### Crystals of two elements: computed Fermi velocity and density of states near the Fermi level

The table below lists the Fermi velocity and density of states near the Fermi level of 8 crystals of two elements, calculated with PBE in CP2K 2026.2. The crystal structures had been relaxed beforehand with r2SCAN+D3(BJ), a different method from the one used here.

```json
[
  {"crystal": "Ba2N", "structure": "R-3m", "mean Fermi velocity (×10⁵ m/s)": 2.9, "DOS within 0.2 eV of the Fermi level (states/eV per atom)": 0.6},
  {"crystal": "Mo2N", "structure": "R-3m", "mean Fermi velocity (×10⁵ m/s)": 4.1, "DOS within 0.2 eV of the Fermi level (states/eV per atom)": 0.6},
  {"crystal": "WGe2", "structure": "I4/mmm", "mean Fermi velocity (×10⁵ m/s)": 4.6, "DOS within 0.2 eV of the Fermi level (states/eV per atom)": 0.3},
  {"crystal": "Ca2N", "structure": "R-3m", "mean Fermi velocity (×10⁵ m/s)": 4.7, "DOS within 0.2 eV of the Fermi level (states/eV per atom)": 0.3},
  {"crystal": "Sr2N", "structure": "R-3m", "mean Fermi velocity (×10⁵ m/s)": 4.8, "DOS within 0.2 eV of the Fermi level (states/eV per atom)": 0.3},
  {"crystal": "WAs2", "structure": "I4/mmm", "mean Fermi velocity (×10⁵ m/s)": 5.2, "DOS within 0.2 eV of the Fermi level (states/eV per atom)": 0.7},
  {"crystal": "WP2", "structure": "I4/mmm", "mean Fermi velocity (×10⁵ m/s)": 7.2, "DOS within 0.2 eV of the Fermi level (states/eV per atom)": 0.5},
  {"crystal": "PdBi2", "structure": "I4/mmm", "mean Fermi velocity (×10⁵ m/s)": 8.6, "DOS within 0.2 eV of the Fermi level (states/eV per atom)": 0.4}
]
```

The highest Fermi velocity in the table is found for PdBi2 (8.6 ×10⁵ m/s), and the lowest Fermi velocity for Ba2N (2.9 ×10⁵ m/s). No consistent tendency linking Fermi velocity to density of states near the Fermi level can be made out from these data.